For 7 crystals of space group P3m1, the elastic constant C44, mean nearest-neighbour distance, elastic constant C33 and shear modulus were calculated with MACE-MPA-0, using MACE. The results are given in the table below.

| crystal | C44 (GPa) | mean nearest-neighbour distance (Å) | C33 (GPa) | shear modulus (GPa) |
|---|---|---|---|---|
| TiWC | 85.83 | 2.1071 | 487.15 | 110.88 |
| HfTiRuN3 | 50.89 | 2.1085 | 179.86 | 58.66 |
| AlGaPN | 45.37 | 2.0707 | 206.04 | 46.59 |
| Ga6AsN5 | 44.40 | 2.0054 | 222.21 | 56.71 |
| TaNbSi | 44.15 | 2.5604 | 259.73 | 26.83 |
| MgSnPbS3 | 36.71 | 2.8094 | 94.83 | 24.88 |
| Si3Sn2C3 | 23.62 | 1.9768 | 182.96 | 34.72 |

The elastic constant C44 and the shear modulus mostly move in the same direction. A crystal with a higher elastic constant C44 usually also has a higher shear modulus. Comparing AlGaPN with Ga6AsN5 shows an exception. The elastic constant C44 of AlGaPN is higher (45.37 GPa against 44.40 GPa), while its shear modulus is lower (46.59 GPa against 56.71 GPa).